## Films with (001) faces: ionisation energy, band gap and electron affinity

This screening covers 12 films with (001) faces. For each crystal, the ionisation energy, band gap and electron affinity were computed at the HSE06@PBE level using GPAW 26.7.0. Structural relaxation was done separately, using PBE.

```
crystal      crystal structure              film  ionisation energy (eV)  band gap (eV)  electron affinity (eV)
AlPO4(001)                P2_1             4.5 Å                     9.6           7.36                     2.3
HfO2(001)                 Pbca            10.2 Å                     8.4           5.34                     3.1
SrMoO4(001)             I4_1/a             9.1 Å                     8.4           5.51                     2.9
KF(001)              rock salt             8.1 Å                     7.8           7.08                     0.7
LiAlO2(001)           P4_12_12             9.4 Å                     7.6           5.45                     2.2
SnS2(001)                Fd-3m             5.3 Å                     6.7           2.08                     4.6
GaBiO3(001)               C2/m            20.7 Å                     5.9           2.99                     3.0
CdAs(001)                 Pbca             8.2 Å                     4.9           1.18                     3.7
Si2Ge(001)                C2/m  19.2 Å, H-capped                     4.8           1.38                     3.4
SiGe2(001)                Cmcm  13.1 Å, H-capped                     4.6           0.91                     3.7
RbH(001)             rock salt            12.1 Å                     4.3           3.59                     0.7
LuN(001)             rock salt             4.7 Å                     3.8           1.71                     2.1
```

There is a tendency for ionisation energy and band gap to move in the same direction. Crystals with a higher ionisation energy mostly show a larger band gap. The trend does not hold for CdAs(001) and RbH(001). CdAs(001) has a higher ionisation energy than RbH(001) (4.9 eV and 4.3 eV). Its band gap of 1.18 eV is still smaller than the 3.59 eV of RbH(001). The mean band gap is 5.33 eV for the 5 crystals that contain oxygen. It is 2.56 eV for all other crystals listed. The band gap of AlPO4(001) is the largest in this set, at 7.36 eV. At the other end, SiGe2(001) has a band gap of 0.91 eV.